### Lattice parameter a, longitudinal speed of sound and transverse speed of sound of crystals with the fcc structure

This table covers 13 crystals with the fcc structure. It shows lattice parameter a, longitudinal speed of sound and transverse speed of sound. Each value is a MACE-MPA-0 result from MACE.

```
crystal	a (Å)	longitudinal speed of sound (km/s)	transverse speed of sound (km/s)
Sn	4.79	2.9	1.0
Au	4.17	3.0	1.0
Hf	4.46	3.4	1.5
Pd	3.96	4.2	2.0
Ca	5.54	4.0	2.0
Y	5.06	3.9	2.2
Cu	3.64	4.7	2.3
Tc	3.89	5.8	2.7
Mg	4.51	5.5	2.9
Sc	4.62	5.3	2.9
Al	4.04	6.6	3.2
Co	3.52	6.2	3.4
Rh	3.84	6.4	3.5
```

Look at transverse speed of sound and longitudinal speed of sound side by side. A higher transverse speed of sound usually comes with a higher longitudinal speed of sound. Take Y and Pd. Y has the higher transverse speed of sound, 2.2 km/s against 2.0 km/s. But its longitudinal speed of sound is lower, 3.9 km/s against 4.2 km/s.